The table lists the electron affinity, band gap and ionisation energy of 12 films that contain antimony, calculated with PBE+D3 in CP2K. The structures were relaxed beforehand with PBE.

| crystal | crystal structure | film | electron affinity (eV) | band gap (eV) | ionisation energy (eV) |
|---|---|---|---|---|---|
| Na2BiSbO4(100) | C2 | 11.8 Å | 3.9 | 1.568 | 5.446 |
| Ga2SbP(11-20) | P3m1 | 4.1 Å | 3.8 | 1.552 | 5.322 |
| Ga4SbAsP2(11-20) | R3m | 8.1 Å | 3.8 | 1.057 | 4.899 |
| Ga5SbAs2P2(11-20) | R3m | 8.1 Å | 4.0 | 1.009 | 4.960 |
| InAlSb2(11-20) | R3m | 9.1 Å | 3.8 | 0.874 | 4.712 |
| Na3Li3Sb2(11-20) | P3m1 | 12.7 Å | 2.8 | 0.755 | 3.556 |
| Al2GaSb3(11-20) | P3m1 | 8.8 Å | 4.0 | 0.755 | 4.745 |
| CuSbS2(010) | Pnma | 7.7 Å | 4.3 | 0.743 | 5.082 |
| CdSnSbP(11-20) | R3m | 8.7 Å | 4.4 | 0.540 | 4.963 |
| In3Sb2P(11-20) | P3m1 | 6.8 Å | 4.3 | 0.492 | 4.783 |
| GaInSb2(11-20) | R3m | 11.4 Å | 4.1 | 0.471 | 4.542 |
| GaInSbP(11-20) | R3m | 6.4 Å | 4.7 | 0.233 | 4.923 |

The electron affinity is largest for GaInSbP(11-20) (4.7 eV) and smallest for Na3Li3Sb2(11-20) (2.8 eV). Electron affinity and band gap mostly move in opposite directions here. Compare Na2BiSbO4(100) and Na3Li3Sb2(11-20): the electron affinity is 3.9 eV against 2.8 eV, the band gap 1.568 eV against 0.755 eV, so Na2BiSbO4(100) combines a larger electron affinity with a band gap that is larger.